The table below lists the electron affinity, surface energy and minimum direct gap of 7 films with (111) faces. All values were calculated with LDA in GPAW.

```
crystal	crystal structure	film	electron affinity (eV)	surface energy (J/m²)	minimum direct gap (eV)
CaF2(111)	fluorite	9.2 Å	1.520	0.550	7.1
K2S(111)	antifluorite	16.6 Å	1.309	0.234	2.3
K2Se(111)	antifluorite	17.2 Å	1.563	0.216	2.1
SnF2(111)	fluorite	16.7 Å	2.600	0.151	3.1
Cs2GeCl6(111)	Fm-3m	22.8 Å	4.737	0.130	1.9
Cs2SnCl6(111)	Fm-3m	5.8 Å	4.156	0.124	2.8
Cs2TeCl6(111)	Fm-3m	17.4 Å	3.714	0.119	2.5
```

The largest electron affinity in the table was found for Cs2GeCl6(111) (4.737 eV), the smallest for K2S(111) (1.309 eV). The electron affinity and the surface energy tended to move in opposite directions: where the electron affinity was larger, the surface energy was usually lower. A comparison of Cs2GeCl6(111) and Cs2TeCl6(111) gave a contrary result: Cs2GeCl6(111) had a larger electron affinity (4.737 eV, against 3.714 eV for Cs2TeCl6(111)), but its surface energy was higher (0.130 J/m², against 0.119 J/m²).